The table lists the mean nearest-neighbour distance and basal-plane product of resistivity and mean free path of 13 crystals of four elements, as calculated with PBEsol in the unnamed plane-wave code. Unlike the other columns, the mean atomic mass follows from the formula alone.

```
crystal    structure  mean nearest-neighbour distance (Å)  basal-plane product of resistivity and mean free path (×10⁻¹⁶ Ω m²)  mean atomic mass (u)
CuPdSnSb        P3m1                                 2.66                                                                 9.16                102.61
TiTaNbRu3       P4mm                                 2.65                                                                 9.87                104.16
Ti2V2SiGe       P4mm                                 2.54                                                                12.50                 49.72
TaAlCoPt        P4mm                                 2.53                                                                11.19                115.49
Al3NiIrRu       P3m1                                 2.52                                                                13.10                 72.15
Hf2NbCN2       P-3m1                                 2.24                                                                 8.01                 81.65
HfNb2CN2      I4/mmm                                 2.21                                                                 6.01                 67.39
Ta2WCN2         P3m1                                 2.19                                                                52.37                 97.63
HfTiWC3         P3m1                                 2.19                                                                14.11                 74.37
TaNbCN           R3m                                 2.18                                                                 6.78                 74.97
TiW2CN2        P-6m2                                 2.15                                                                18.72                 75.93
HfTiNbN3        I4mm                                 2.12                                                                 5.35                 60.21
Ti2RuC2N       P-3m1                                 2.12                                                                16.72                 39.14
```

The basal-plane product of resistivity and mean free path ranges from 5.35 ×10⁻¹⁶ Ω m² for HfTiNbN3 to 52.37 ×10⁻¹⁶ Ω m² for Ta2WCN2. The mean nearest-neighbour distance and the basal-plane product of resistivity and mean free path do not appear to be related in any clear way here. The mean basal-plane product of resistivity and mean free path is 28.40 ×10⁻¹⁶ Ω m² for the 3 crystals that contain tungsten and 9.87 ×10⁻¹⁶ Ω m² for all others.